Densities of states near the Fermi level of crystals that contain tungsten

Below are 8 crystals that contain tungsten with their densities of states near the Fermi level, calculated with LAK using VASP. All structures had been relaxed with PBE before these calculations. The mean atomic mass comes straight from the formula, not from the calculations.

\begin{tabular}{lrrr}
\hline
crystal & structure & mean atomic mass (u) & DOS within 0.2 eV of the Fermi level (states/eV per atom) \\
\hline
W2MoSi6 & Immm & 70.2 & 0.1 \\
WSiGe & I4mm & 94.9 & 0.1 \\
TiWN2 & P3m1 & 64.9 & 0.2 \\
VWO4 & Cmmm & 49.8 & 0.3 \\
WN & I4/mmm & 98.9 & 0.4 \\
ZrW2C3 & P-3m1 & 82.5 & 0.4 \\
W4CS & I-4m2 & 129.9 & 0.5 \\
TaRu2W & Pmmm & 141.7 & 1.0 \\
\hline
\end{tabular}

There is a clear tendency here. Where the mean atomic mass is higher, the density of states near the Fermi level is usually higher too. The tendency does not hold for WSiGe and VWO4. With 94.9 u, WSiGe has a higher mean atomic mass than VWO4 (49.8 u), while its density of states near the Fermi level, 0.1 states/eV per atom, is lower than that of VWO4 (0.3 states/eV per atom).